### Results for point defects in crystals that contain zirconium: density of states near the Fermi level, change in volume per atom and distance to the site's neighbours

The table lists density of states near the Fermi level, change in volume per atom and distance to the site's neighbours for 15 point defects in crystals that contain zirconium, calculated with r2SCAN in VASP.

```
crystal	crystal structure	defect	DOS within 0.4 eV of the Fermi level (states/eV per atom)	change in volume (%)	mean distance to neighbours (Å)
ZrTi3Nb2N6	P4/mmm	8.33% C	0.431	0.42	2.16
ZrTi2N3	P-3m1	Ta-doped, cell of 24 atoms	0.382	-1.11	2.21
Zr2HfAlC4	Pmmm	25% Nb	0.271	-2.56	2.24
Zr2CN	Pm	25% Cl	0.316	5.36	2.60
Zr	hcp	Nb-doped, cell of 36 atoms	1.086	-0.73	3.17
ZrAl3	I4/mmm	16.7% Hg	0.306	5.23	2.96
ZrTiAl2Sb2	F222	25% As	0.420	-3.50	3.10
Zr3W3C5	Cm	11.1% Hf	0.354	-0.32	2.26
Zr2HfTiSi4	Pm	12.5% Nb	0.319	-0.98	2.73
Zr3O	R-3c	S-doped, cell of 32 atoms	0.564	2.59	2.45
ZrTe	WC type	Se-doped, cell of 36 atoms	0.222	-0.91	2.84
Zr5HfN6	P-6m2	16.7% C	0.246	1.44	2.29
Zr2Rh	I4/mcm	Ni-doped, cell of 24 atoms	1.189	-1.11	2.76
Zr3C2	R-3c	25% N	0.597	-1.71	2.31
ZrHf3N4	Pm-3m	S-doped, cell of 32 atoms	0.299	3.16	2.47
```

In this set of crystals, distance to the site's neighbours shows no clear dependence on density of states near the Fermi level.